**Crystals of space group R3m: volume per atom and density of states near the Fermi level**

The table we put together listed the volume per atom and density of states near the Fermi level of 13 crystals of space group R3m, all calculated with r2SCAN in the unnamed code.

```json
[
  {"crystal": "Si7Pb3", "volume per atom (Å³)": 25.56, "DOS within 0.2 eV of the Fermi level (states/eV per atom)": 0.061},
  {"crystal": "Ge5Sn3", "volume per atom (Å³)": 27.44, "DOS within 0.2 eV of the Fermi level (states/eV per atom)": 0.091},
  {"crystal": "SiSn", "volume per atom (Å³)": 27.17, "DOS within 0.2 eV of the Fermi level (states/eV per atom)": 0.096},
  {"crystal": "Cu2HN", "volume per atom (Å³)": 9.60, "DOS within 0.2 eV of the Fermi level (states/eV per atom)": 0.131},
  {"crystal": "InAuTe2", "volume per atom (Å³)": 34.07, "DOS within 0.2 eV of the Fermi level (states/eV per atom)": 0.213},
  {"crystal": "CuAgPdSn", "volume per atom (Å³)": 16.31, "DOS within 0.2 eV of the Fermi level (states/eV per atom)": 0.314},
  {"crystal": "BaTa3O6", "volume per atom (Å³)": 12.44, "DOS within 0.2 eV of the Fermi level (states/eV per atom)": 0.317},
  {"crystal": "NaMoSO", "volume per atom (Å³)": 13.63, "DOS within 0.2 eV of the Fermi level (states/eV per atom)": 0.393},
  {"crystal": "ZrWSiN", "volume per atom (Å³)": 14.25, "DOS within 0.2 eV of the Fermi level (states/eV per atom)": 0.593},
  {"crystal": "Sr2AgPt", "volume per atom (Å³)": 35.21, "DOS within 0.2 eV of the Fermi level (states/eV per atom)": 0.638},
  {"crystal": "CoNi3Ag4", "volume per atom (Å³)": 14.10, "DOS within 0.2 eV of the Fermi level (states/eV per atom)": 0.660},
  {"crystal": "ZrVC", "volume per atom (Å³)": 13.87, "DOS within 0.2 eV of the Fermi level (states/eV per atom)": 0.790},
  {"crystal": "LaY", "volume per atom (Å³)": 35.14, "DOS within 0.2 eV of the Fermi level (states/eV per atom)": 1.454}
]
```

For density of states near the Fermi level, the range ran from 0.061 states/eV per atom for Si7Pb3 up to 1.454 states/eV per atom for LaY. Knowing the density of states near the Fermi level of a crystal in this set told us little about its volume per atom. Averaged over the 3 crystals that contain tin, the density of states near the Fermi level came to 0.167 states/eV per atom, and over the rest to 0.525 states/eV per atom. We should keep in mind that calculations of this kind do not settle whether all of these crystals can be made. Some are known only on paper.